Crystals that contain antimony and their band gap and volume per atom

The table lists the band gap and volume per atom of 10 crystals that contain antimony, calculated with r2SCAN in VASP. The mean atomic mass follows from the formula alone and does not come from the calculations.

| crystal | mean atomic mass (u) | band gap (eV) | volume per atom (Å³) |
|---|---|---|---|
| K2AgSbI6 (Fm-3m) | 107 | 0.5 | 42.604 |
| AlIn6Sb7 (R3m) | 112 | 0.2 | 34.383 |
| AlGaIn3Sb5 (Cm) | 105 | 0.4 | 32.681 |
| Be2GeSnSb4 (I-4) | 87 | 0.2 | 26.874 |
| Al2SbP (P-4m2) | 52 | 0.9 | 24.676 |
| YPtSb (half-Heusler) | 135 | 0.4 | 23.795 |
| KAg2Sb (Heusler) | 94 | 0.0 | 23.618 |
| Mg6CuSb (Amm2) | 41 | 0.0 | 21.174 |
| Ba2SbPO6 (Fm-3m) | 52 | 2.2 | 13.254 |
| Li2BiSbO4 (Pmma) | 51 | 0.7 | 13.170 |

The volume per atom does not follow the band gap in any clear way here.